## Crystals of space group R3 that contain oxygen: lattice parameter a and band gap

The table below lists the lattice parameter a and band gap of 8 crystals of space group R3 that contain oxygen, calculated with LDA in CP2K.

| crystal | a (Å) | band gap (eV) |
|---|---|---|
| ZrMn2PbO6 | 5.2752 | 0.519 |
| ScFeBi2O6 | 5.6088 | 0.890 |
| Al3BiO6 | 5.0541 | 2.498 |
| MgZnGeSnO6 | 5.0883 | 2.509 |
| ScGa2InO6 | 5.1856 | 2.840 |
| MgZnGe2O6 | 4.9221 | 3.157 |
| Mg2TiSiO6 | 4.8963 | 3.502 |
| Sc2AlGaO6 | 5.0784 | 4.878 |

The lattice parameter a ranges from 4.8963 Å for Mg2TiSiO6 to 5.6088 Å for ScFeBi2O6. The band gap and the lattice parameter a broadly move in opposite directions. A crystal with a larger band gap will usually have a smaller lattice parameter a, though not always. The trend does not hold everywhere. Compare ScGa2InO6 and Al3BiO6, with a band gap of 2.840 eV and 2.498 eV respectively. Although ScGa2InO6 has the larger band gap, its lattice parameter a of 5.1856 Å is larger than the 5.0541 Å found for Al3BiO6. Sc2AlGaO6 likewise does not follow the trend when set against MgZnGe2O6. Its band gap is larger (4.878 eV versus 3.157 eV), whereas its lattice parameter a is larger (5.0784 Å versus 4.9221 Å). For the 3 crystals that contain magnesium, the mean lattice parameter a comes to 4.9689 Å. For all other crystals it is 5.2404 Å.

These results do not show whether each crystal can be made, and a number of them are purely hypothetical.